## Films with (001) faces that contain bromine compared by ionisation energy and surface energy

This entry collects the ionisation energy and surface energy of 7 films with (001) faces that contain bromine. All values come from PBEsol calculations run in VASP.

| crystal | crystal structure | film | ionisation energy (eV) | surface energy (J/m²) |
|---|---|---|---|---|
| Na5Br2Cl3(001) | C2/m | 12.8 Å | 6.58 | 0.225 |
| CsSrBr3(001) | Pnma | 12.1 Å | 6.57 | 0.214 |
| Rb2CuBr2Cl2(001) | Cmce | 10.7 Å | 5.84 | 0.131 |
| KBrO4(001) | I4_1/a | 13.0 Å | 7.63 | 0.110 |
| RbBr(001) | rock salt | 17.0 Å | 5.86 | 0.103 |
| CsBr(001) | rock salt | 10.8 Å | 5.67 | 0.089 |
| MgInBr3(001) | Pnma | 22.7 Å | 5.52 | 0.082 |

Sorting the table by ionisation energy shows the surface energy changing in the same direction in most cases, if not in all. Among the crystals that break the pattern are KBrO4(001) and CsSrBr3(001), where a higher ionisation energy for KBrO4(001) (7.63 eV against 6.57 eV) goes with a lower surface energy (0.110 J/m² against 0.214 J/m²). No crystal here exceeds KBrO4(001) in ionisation energy, and none falls below MgInBr3(001), whose value of 5.52 eV compares with 7.63 eV for KBrO4(001).